Listed below are 15 point defects in crystals that contain lanthanum with their distance to the site's neighbours, density of states near the Fermi level and change in volume per atom. All values were calculated with PBEsol, using VASP 6.6.1.

| crystal | crystal structure | defect | mean distance to neighbours (Å) | DOS within 0.4 eV of the Fermi level (states/eV per atom) | change in volume (%) |
|---|---|---|---|---|---|
| La2Sb | I4/mmm | 10% Ge, +1.6% biaxial strain in the (001) plane | 3.27 | 1.2 | −0.57 |
| La5Bi3 | P6_3/mcm | 8.33% Sn | 3.49 | 1.0 | −0.09 |
| La4Sb3 | I-43d | Bi-doped, cell of 28 atoms | 3.36 | 0.9 | 0.43 |
| LaMgNi4 | F-43m | Cd-doped, cell of 24 atoms | 2.96 | 0.9 | 0.47 |
| LaRuSi | P4/nmm | Ni-doped, cell of 24 atoms | 2.40 | 0.6 | −1.16 |
| LaS | rock salt | 3.7% Se | 2.97 | 0.5 | 0.37 |
| LaMg2Al3 | P6/mmm | Cu-doped, cell of 36 atoms | 2.68 | 0.5 | −1.74 |
| LaCrGe3 | P6_3/mmc | 16.7% W | 2.56 | 0.4 | 1.16 |
| LaZnHg2 | Heusler | In-doped, cell of 32 atoms | 3.17 | 0.4 | 0.96 |
| La3Al11 | Immm | 11.1% Hf | 3.34 | 0.4 | −1.91 |
| LaIrSi3 | I4mm | 6.67% Al | 2.61 | 0.3 | 0.75 |
| LaC2 | I4/mmm | B-doped, cell of 24 atoms | 1.41 | 0.3 | 1.20 |
| LaCu2Si2 | I4/mmm | Ge-doped, cell of 25 atoms | 2.47 | 0.3 | 0.43 |
| La2Hf3CN4 | R-3m | 8.33% O | 2.29 | 0.2 | −0.21 |
| Ba2LaTaCu2O8 | P4/mmm | Ag-doped, cell of 28 atoms | 2.10 | 0.1 | 1.94 |

Crystals with a higher density of states near the Fermi level mostly have a larger distance to the site's neighbours as well. Cd-doped LaMgNi4 and La3Al11 with 11.1% Hf are an exception. The density of states near the Fermi level of Cd-doped LaMgNi4, 0.9 states/eV per atom, exceeds that of La3Al11 with 11.1% Hf, 0.4 states/eV per atom, yet the distance to the site's neighbours of Cd-doped LaMgNi4 is smaller: 2.96 Å against 3.34 Å. Of the crystals listed, La2Sb with 10% Ge has the highest density of states near the Fermi level (1.2 states/eV per atom). The lowest belongs to Ag-doped Ba2LaTaCu2O8 (0.1 states/eV per atom).